### Calculated outward shift of the neighbours and maximum shift of a host atom for point defects in crystals that contain indium

Using UPET with PET-OMat-S, we computed the outward shift of the neighbours and maximum shift of a host atom of 14 point defects in crystals that contain indium. The results are listed in the table.

| crystal | crystal structure | defect | mean outward shift of neighbours (Å) | max. shift of a host atom (Å) |
|---|---|---|---|---|
| InAlN2 | Pmc2_1 | In-on-Al antisite, cell of 32 atoms | 0.2 | 0.233 |
| AlIn3P3N | Amm2 | In vacancy (next to 2 N and 2 P), cell of 31 atoms | 0.2 | 0.562 |
| Sc3In2N5 | R-3m | Sc vacancy (site 1 of 2), cell of 29 atoms | 0.2 | 0.178 |
| Sc2AlIn2N5 | R3m | Al vacancy, cell of 39 atoms | 0.1 | 0.172 |
| GaIn2SbAs2 | P3m1 | In-on-As antisite (site 3 of 4), cell of 48 atoms | 0.1 | 0.125 |
| GaInAsN | P3m1 | Ga-on-As antisite, cell of 36 atoms | 0.0 | 0.094 |
| AlInIr6 | P4/mmm | Al-on-Ir antisite (next to 4 Al and 8 Ir), cell of 32 atoms | 0.0 | 0.098 |
| AlGa2InAs4 | P3m1 | As vacancy (next to 1 Al and 3 Ga), cell of 31 atoms | 0.0 | 0.776 |
| Nb6InSn | Pm-3 | Sn vacancy, cell of 31 atoms | −0.1 | 0.078 |
| AlIn6Sb7 | R3 | Al-on-In antisite (site 2 of 2), cell of 42 atoms | −0.1 | 0.138 |
| AlInAsP | P3m1 | Al-on-In antisite, cell of 36 atoms | −0.1 | 0.150 |
| Ga2InAs3 | P3m1 | Ga vacancy (site 2 of 2), cell of 23 atoms | −0.2 | 0.404 |
| AlGa3In2N6 | P3m1 | Al-on-In antisite (site 2 of 2), cell of 36 atoms | −0.2 | 0.248 |
| Al6InSb7 | R3m | Sb vacancy (site 1 of 7), cell of 41 atoms | −0.3 | 0.715 |

Within this set of crystals, maximum shift of a host atom and outward shift of the neighbours showed no clear connection. The As vacancy in AlGa2InAs4 had the largest maximum shift of a host atom of all the crystals, 0.776 Å, whereas the maximum shift of a host atom of the Sn vacancy in Nb6InSn was the smallest, 0.078 Å.